Minimum optical phonon frequency, formation energy and elastic constant C44 of crystals of space group P4/mmm that contain molybdenum

The table below gives the minimum optical phonon frequency, formation energy and elastic constant C44 of 8 crystals of space group P4/mmm that contain molybdenum. I calculated all values with PET-OMat-S in UPET.

| crystal | min. optical phonon at Γ (cm⁻¹) | formation energy (eV/atom) | C44 (GPa) |
|---|---|---|---|
| Ta2VMo3 | 62.96 | -0.13 | 33.25 |
| Ta5Mo3 | 39.93 | -0.16 | 40.83 |
| Ta3NbMo4 | 101.91 | -0.16 | 42.15 |
| Ta2WMo3 | 79.89 | -0.15 | 71.93 |
| Ti2Al12WMo | 72.27 | -0.31 | 91.07 |
| Ru2WMo | 110.43 | 0.06 | 145.81 |
| PtWMo2 | 111.80 | -0.07 | 157.06 |
| Ti2VMoSi8 | 102.89 | -0.41 | 157.76 |

Where one crystal has a higher minimum optical phonon frequency than another, its elastic constant C44 is in most cases higher too. The tendency does not hold for Ta3NbMo4 and Ti2Al12WMo. The minimum optical phonon frequency is 101.91 cm⁻¹ for Ta3NbMo4 and 72.27 cm⁻¹ for Ti2Al12WMo, so it is higher for Ta3NbMo4, whereas the elastic constant C44 of Ta3NbMo4 (42.15 GPa) is lower than that of Ti2Al12WMo (91.07 GPa).

The 4 crystals that contain tantalum have a mean elastic constant C44 of 47.04 GPa, and the others one of 137.93 GPa. The elastic constant C44 ranges from 33.25 GPa for Ta2VMo3 to 157.76 GPa for Ti2VMoSi8.